Minimum direct gaps computed for crystals of three elements

For 6 crystals of three elements, the table reports minimum direct gaps as obtained from calculations with G0W0@PBEsol. These calculations were carried out in VASP 6.6.1. All calculations start from structures that had been relaxed with PBE. The mean atomic mass is included for reference. It is obtained from the formula rather than computed.

| crystal | structure | minimum direct gap (eV) | mean atomic mass (u) |
|---|---|---|---|
| NaLi7O4 | P-43m | 6.7 | 11.30 |
| CaMgH4 | P2_1/m | 4.9 | 11.40 |
| Si2SnO6 | C2 | 6.2 | 30.10 |
| ScInN2 | P-4m2 | 2.6 | 46.95 |
| GaAgO2 | P6_3/mmc | 2.8 | 52.40 |
| TlBiS2 | R-3m | 0.8 | 119.37 |

Of the crystals listed, NaLi7O4 has the largest minimum direct gap, at 6.7 eV. The smallest minimum direct gap belongs to TlBiS2, at 0.8 eV. Where the mean atomic mass is higher, the minimum direct gap is usually smaller. Si2SnO6 runs against this tendency when compared with CaMgH4. Its mean atomic mass is higher, with 30.10 u as opposed to 11.40 u. Its minimum direct gap, however, is larger, with 6.2 eV as opposed to 4.9 eV.